# A look at gap between filled and empty levels and maximum atomic spin moment across point defects in crystals that contain boron

Here are 7 point defects in crystals that contain boron, and for each one we've got the gap between filled and empty levels and maximum atomic spin moment, computed with HSE06@PBE using GPAW 26.7.0. All structures had already been relaxed with PBE before these calculations.

```
crystal	crystal structure	defect	gap between filled and empty levels (eV)	max. spin moment of an atom (μB)
Al3GaB2N6	Cm	Al interstitial, cell of 37 atoms	0.9	0.076
Na3BN2	P2_1/c	B interstitial, cell of 25 atoms	1.4	0.078
AlBN2	Cm	B interstitial, cell of 33 atoms	0.9	0.088
Sr2MgB2O6	C2/m	25% Ge	1.4	0.173
NaMgBO3	C2/c	Ge-doped, cell of 36 atoms	1.9	0.187
BAsO4	I-4	B vacancy, cell of 29 atoms	3.2	0.284
GaBO3	R-3c	16.7% N	2.7	0.299
```

If you split off the 4 crystals that contain oxygen, their average gap between filled and empty levels is 2.3 eV, compared with 1.1 eV for the others. There's a general trend here: the larger the maximum atomic spin moment, the larger the gap between filled and empty levels, more or less. It doesn't hold for the B interstitial in AlBN2 compared with the B interstitial in Na3BN2. Its maximum atomic spin moment is larger (0.088 μB against 0.078 μB), yet its gap between filled and empty levels, at 0.9 eV, is smaller than that of the B interstitial in Na3BN2, at 1.4 eV.